The 15 point defects in crystals that contain selenium in the table come with their change in volume per atom and distance to the site's neighbours. These are SevenNet-0+D3(BJ) results from SevenNet 0.13.0.

| crystal | crystal structure | defect | change in volume (%) | mean distance to neighbours (Å) |
|---|---|---|---|---|
| W2Mo2SeS7 | P3m1 | 16.7% V | -0.4 | 2.413 |
| MnGa2Se4 | I-4 | 25% Ge | 0.9 | 2.450 |
| Mo4Se3S5 | P3m1 | W-doped, cell of 36 atoms | 0.1 | 2.469 |
| Cd8Se3S5 | P3m1 | 12.5% Al | -2.9 | 2.486 |
| WMoSe2S2 | P3m1 | 25% Cl | -1.6 | 2.519 |
| W4Se5S3 | P3m1 | 20% Cl | -0.9 | 2.524 |
| WSe2 | P6_3/mmc | As-doped, −0.5% biaxial strain in the (0001) plane, cell of 24 atoms | 0.7 | 2.531 |
| GaIn3Se3S | P3m1 | P-doped, cell of 32 atoms | 0.2 | 2.537 |
| W2Se3S | C2/m | 8.33% Cl | -0.3 | 2.539 |
| HfSeS | P3m1 | Ga-doped, cell of 24 atoms | -0.6 | 2.557 |
| InSe | P6_3/mmc | Ta-doped, cell of 32 atoms | -2.1 | 2.561 |
| HgCdSe2 | P3m1 | S-doped, cell of 36 atoms | -0.8 | 2.563 |
| Se | P3_221 | 3.7% Bi | 0.1 | 2.830 |
| GaIn3TeSe3 | P3m1 | Bi-doped, cell of 32 atoms | 2.0 | 2.893 |
| SbSeI | Pnma | 25% Te | -2.2 | 3.003 |

The distance to the site's neighbours does not follow the change in volume per atom in any obvious way. The largest change in volume per atom in the table belongs to Bi-doped GaIn3TeSe3, at 2.0 %. The smallest belongs to Cd8Se3S5 with 12.5% Al, at -2.9 %. 3 crystals in the table contain gallium. Their mean change in volume per atom is 1.0 %, compared with -0.9 % for the remaining ones.